**A comparison of electron affinity, ionisation energy and band gap across films that contain indium**

For this report I calculated the electron affinity, ionisation energy and band gap of 12 films that contain indium, using r2SCAN in the unnamed plane-wave code, and the results are gathered in the table below. Before these calculations, the structures were relaxed using a different method, PBEsol.

```
crystal,crystal structure,film,electron affinity (eV),ionisation energy (eV),band gap (eV)
AlGa2InO6(100),–,"13 Å, Al at the surface",4.21,6.854,2.649
ScZnInO4(11-20),R3m,8.5 Å,3.17,5.569,2.394
AlInAs2(11-20),R3m,4.2 Å,3.59,5.615,2.025
Al3InAs4(010),Cm,10.2 Å,3.83,5.554,1.721
In2Ag3BiO6(010),C2/m,5.1 Å,3.51,4.912,1.399
Sc2GaInN4(010),P2_1/m,6.3 Å,3.25,4.292,1.044
In4Te3O3(010),Cm,6.3 Å,4.71,5.678,0.968
YScInN3(11-20),P3m1,5.0 Å,2.90,3.630,0.735
In5As3N2(11-20),R3m,7.9 Å,4.52,5.114,0.595
AlInSbP(11-20),R3m,10.5 Å,4.34,4.887,0.542
In5Bi2P3(100),I-4m2,8.8 Å,4.06,4.452,0.393
In2AgAuO4(11-20),P-6m2,4.9 Å,4.40,4.671,0.271
```

- The ionisation energy ranges from 3.630 eV for YScInN3(11-20) up to 6.854 eV for AlGa2InO6(100).
- There is a general tendency for the ionisation energy to be higher where the band gap is larger.
- Al3InAs4(010) and In4Te3O3(010) are a case where the tendency fails, since Al3InAs4(010) has the larger band gap (1.721 eV compared with 0.968 eV) but an ionisation energy that is lower (5.554 eV compared with 5.678 eV).
- For the 3 crystals that contain nitrogen, the average ionisation energy comes to 4.345 eV, against 5.355 eV for the remaining crystals.